I ran 15 point defects in crystals that contain titanium through SevenNet at the SevenNet-l3i5 level. The table gives their defect formation energy, maximum shift of a host atom and outward shift of the neighbours.

```
crystal	crystal structure	defect	defect formation energy (eV)	max. shift of a host atom (Å)	mean outward shift of neighbours (Å)
TiRu	CsCl type	Ti-on-Ru antisite, cell of 32 atoms	3.08	0.06	0.06
HfTiC2	R-3m	Hf vacancy, cell of 27 atoms	7.47	0.10	0.10
Zr2Ti2CN3	R3m	Ti vacancy (next to 6 N), cell of 31 atoms	3.63	0.12	0.11
HfTiO4	Pc	Hf-on-Ti antisite, cell of 24 atoms	-1.32	0.14	0.09
Ba3HfTi2O9	Cmm2	O vacancy (next to 1 Hf and 1 Ti), cell of 29 atoms	5.78	0.15	0.12
TiTaSi4	F222	Ta vacancy, cell of 35 atoms	3.02	0.20	-0.08
Sr3Ti2O7	I4/mmm	Ti vacancy, cell of 23 atoms	14.68	0.22	0.10
TiO2	I4_1/amd	Ti vacancy, cell of 29 atoms	5.52	0.22	0.14
Zr2TiPtSi4	Pm	Zr vacancy (15-fold site), cell of 31 atoms	3.22	0.22	-0.03
BaSrTi2O6	P4mm	Ti vacancy (site 1 of 2), cell of 29 atoms	13.96	0.26	0.14
Ba2SrTi3O9	Pm	O vacancy (site 1 of 9), cell of 29 atoms	5.19	0.29	0.14
La2Ti2SiO9	C2/m	Si-on-Ti antisite (site 1 of 2), cell of 28 atoms	1.37	0.30	-0.15
PbTiO3	P4mm	Pb vacancy, +0.5% biaxial strain in the (001) plane, cell of 29 atoms	3.81	0.31	0.14
TiSi2O6	C222	O vacancy (next to 2 Si), cell of 35 atoms	5.72	0.36	-0.32
Hf2TiSnO8	Immm	O vacancy (next to 1 Hf, 1 Sn and 1 Ti), cell of 23 atoms	3.90	0.79	0.00
```

Of all these crystals, the O vacancy in Hf2TiSnO8 has the largest maximum shift of a host atom and the Ti-on-Ru antisite in TiRu the smallest. The values are 0.79 Å and 0.06 Å. I see no clear link between defect formation energy and maximum shift of a host atom in this table. The mean maximum shift of a host atom is 0.30 Å for the 10 crystals that contain oxygen. For all others it is 0.14 Å. The energies are for neutral defects, with atoms exchanged with the pure elements.